The calculations used PBE as implemented in CP2K 2026.2. They were carried out for 19 crystals that contain titanium. The table gives the resulting formation energy and density of states near the Fermi level. The mean atomic mass is not a result of the calculations. It follows from the formula.

| crystal | structure | mean atomic mass (u) | formation energy (eV/atom) | DOS within 0.2 eV of the Fermi level (states/eV per atom) |
|---|---|---|---|---|
| MgTiOs2C4 | P4mm | 62.6 | 0.503 | 0.47 |
| LuTi5 | P6/mmm | 69.1 | 0.246 | 1.98 |
| Ti3W | R-3m | 81.9 | 0.054 | 1.81 |
| Ti5Nb | Pmm2 | 55.4 | 0.020 | 1.22 |
| TiAlMo2 | Heusler | 66.7 | 0.004 | 1.55 |
| TiVCo2 | Pmm2 | 54.2 | −0.193 | 1.25 |
| TiGa3N4 | Pm-3m | 39.1 | −0.331 | 0.28 |
| TiTaSi2 | P-6m2 | 71.2 | −0.371 | 0.46 |
| TiWSi4 | F222 | 57.3 | −0.420 | 0.33 |
| Ti3NbSi4 | Pmmm | 43.6 | −0.491 | 0.61 |
| ZrTiSi2 | P2/m | 48.8 | −0.542 | 0.53 |
| TiMo3N4 | P-6m2 | 49.0 | −0.736 | 0.46 |
| HfTiC2 | P4/mmm | 62.6 | −0.941 | 0.14 |
| HfTiC2 | R-3m | 62.6 | −0.956 | 0.14 |
| NaLaTi2Se6 | P4/mmm | 73.1 | −1.152 | 0.38 |
| BaTiS3 | cubic perovskite | 56.3 | −1.627 | 0.23 |
| HfTiN2 | P4/nmm | 63.6 | −1.776 | 0.40 |
| ZrHf2TiN4 | Cm | 69.0 | −1.857 | 0.37 |
| Sr2TiTaO6 | P4/mmm | 50.0 | −3.082 | 0.22 |

In most pairs of crystals, the one with the higher formation energy also has the higher density of states near the Fermi level. Compare TiGa3N4 with TiMo3N4. TiGa3N4 has the higher formation energy of the two, −0.331 eV/atom against −0.736 eV/atom. Its density of states near the Fermi level is still lower, 0.28 states/eV per atom against 0.46 states/eV per atom. This pair is an exception.